Computed density and mean nearest-neighbour distance for a set of crystals that contain tellurium

Calculated values (PBE, VASP) of the density and mean nearest-neighbour distance are tabulated for 11 crystals that contain tellurium. The mean atomic mass requires no calculation beyond the formula.

```
crystal        structure  density (g/cm³)  mean nearest-neighbour distance (Å)  mean atomic mass (u)
Mg2ZnCdTe4           R3m             4.55                                2.773                    92
Zn4Cd4TeSe3S4         Pm             4.91                                2.477                    75
In4TeSeS4             P1             5.21                                2.628                    79
InAgTeS               C2             5.34                                2.634                    96
CaZrTe3             Pnma             5.43                                2.954                   103
GeSnSb2Te4Se          Cm             5.77                                2.856                   114
GeSnSb4Te8            Cm             5.83                                2.880                   121
Sb8Te3Se3           C2/m             6.05                                2.931                   114
CdSnTeSe          P4/mmm             6.43                                3.020                   109
NiTe2          CdI2 type             7.47                                2.598                   105
Pb5Te3SeS           I4mm             7.72                                3.082                   153
```

The mean atomic mass and the mean nearest-neighbour distance tend to increase together. Against the tendency, the mean nearest-neighbour distance of GeSnSb2Te4Se is smaller than that of CaZrTe3 (2.856 Å against 2.954 Å), although GeSnSb2Te4Se has the higher mean atomic mass (114 u against 103 u). With PBE, volumes are usually slightly overestimated, and the densities are correspondingly slightly too low.